For 16 crystals that contain niobium, the mean nearest-neighbour distance, density and formation energy were computed at the PBE level in Quantum ESPRESSO and are listed here.

| crystal | structure | mean nearest-neighbour distance (Å) | density (g/cm³) | formation energy (eV/atom) |
|---|---|---|---|---|
| BaSrScNbO6 | P4/nmm | 2.1674 | 5.4 | -3.07 |
| HfTiNb2O8 | Cmm2 | 2.0314 | 6.3 | -2.86 |
| HfNb3O8 | Immm | 2.0508 | 6.6 | -2.69 |
| K2TaNbO6 | Pmm2 | 2.1197 | 5.6 | -2.60 |
| Ba4NbInO8 | C2/m | 2.2397 | 6.2 | -2.59 |
| KNaTaNbO6 | Pmmm | 2.1650 | 5.6 | -2.58 |
| ScNbGe2O6 | Amm2 | 1.9267 | 4.5 | -2.22 |
| Hf4NbN5 | I4/mmm | 2.2385 | 12.6 | -1.59 |
| Zr3NbN4 | P-6m2 | 2.2562 | 7.5 | -1.55 |
| CsLiNb2Se6 | R32 | 2.6577 | 5.2 | -0.72 |
| Ta4NbC5 | R-3m | 2.2339 | 13.0 | -0.65 |
| TaNbAu2S6 | Pmc2_1 | 2.3903 | 6.4 | -0.58 |
| Nb4WC5 | R-3m | 2.2194 | 9.2 | -0.45 |
| TaNbAl6 | Cmmm | 2.7232 | 5.7 | -0.38 |
| TiNbSi2 | P4/mmm | 2.5575 | 4.9 | -0.35 |
| TaNbRhRu5 | Pmm2 | 2.7430 | 12.4 | -0.23 |

Crystals with a larger mean nearest-neighbour distance mostly had a higher formation energy as well, though not in every case. Comparing BaSrScNbO6 with ScNbGe2O6 gave an exception. BaSrScNbO6 had a larger mean nearest-neighbour distance, 2.1674 Å against 1.9267 Å, and still a formation energy that was lower, -3.07 eV/atom against -2.22 eV/atom. Likewise, Zr3NbN4 had a larger mean nearest-neighbour distance than Nb4WC5, 2.2562 Å as opposed to 2.2194 Å, while the formation energy of Zr3NbN4 was lower than that of Nb4WC5, -1.55 eV/atom as opposed to -0.45 eV/atom. Of the crystals in the table, TaNbRhRu5 had the largest mean nearest-neighbour distance (2.7430 Å) and ScNbGe2O6 the smallest mean nearest-neighbour distance (1.9267 Å). Although their mean nearest-neighbour distances were close, 2.2397 Å for Ba4NbInO8 and 2.2194 Å for Nb4WC5, the formation energy differed clearly: -2.59 eV/atom against -0.45 eV/atom.